The table below lists the gap between filled and empty levels and defect formation energy of 7 oxygen interstitials, all calculated with LDA in SIESTA.

\begin{tabular}{lrrrr}
\hline
crystal & crystal structure & defect & gap between filled and empty levels (eV) & defect formation energy (eV) \\
\hline
WMoO4 & P-6m2 & O interstitial, cell of 25 atoms & 0.5 & 2.392 \\
MgZn2O3 & Cmc2\_1 & O interstitial, cell of 25 atoms & 1.8 & 1.157 \\
TiO2 & P6\_222 & O interstitial, cell of 28 atoms & 2.5 & 0.473 \\
Hg2SeS & P3m1 & O interstitial, −0.75\% biaxial strain in the (0001) plane, cell of 37 atoms & 0.0 & -0.299 \\
ZnS & zinc blende & O interstitial, cell of 33 atoms & 2.1 & -0.031 \\
TaAlSi2O8 & I-4m2 & O interstitial, cell of 25 atoms & 3.1 & 1.649 \\
SrTiO3 & cubic perovskite & O interstitial, cell of 41 atoms & 0.9 & 3.291 \\
\hline
\end{tabular}

The gap between filled and empty levels ranges from 0.0 eV for the O interstitial in Hg2SeS up to 3.1 eV for the O interstitial in TaAlSi2O8. Comparing the defect formation energy with the gap between filled and empty levels across the table, there is no clear pattern.

Defect energies are for neutral defects, with atoms exchanged with the pure elements.